The table lists the minimum direct gaps of 6 crystals of space group P-6m2 that contain nitrogen, calculated with HSE06 in PySCF 2.15.1. The crystal structures were relaxed beforehand with a different method, rev-vdW-DF2. No calculation is needed for the mean atomic mass, which follows from the formula.

```
crystal,mean atomic mass (u),minimum direct gap (eV)
GaN,42,2.72
B2AsN,28,0.79
Al2PN,25,1.79
AlN,20,2.87
AlBN2,16,3.49
BN,12,5.79
```

The extremes of minimum direct gap are 5.79 eV for BN and 0.79 eV for B2AsN. Sorting by minimum direct gap shows a tendency: a larger minimum direct gap is usually paired with a lower mean atomic mass. Compare GaN and B2AsN. The minimum direct gap is 2.72 eV for GaN and 0.79 eV for B2AsN, and the mean atomic mass is 42 u for GaN and 28 u for B2AsN. The crystal with the larger minimum direct gap thus has the higher mean atomic mass, against the tendency. For BN 5.79 eV, AlN 2.87 eV, GaN 2.72 eV, where one element moves down its group, each step lowers the minimum direct gap.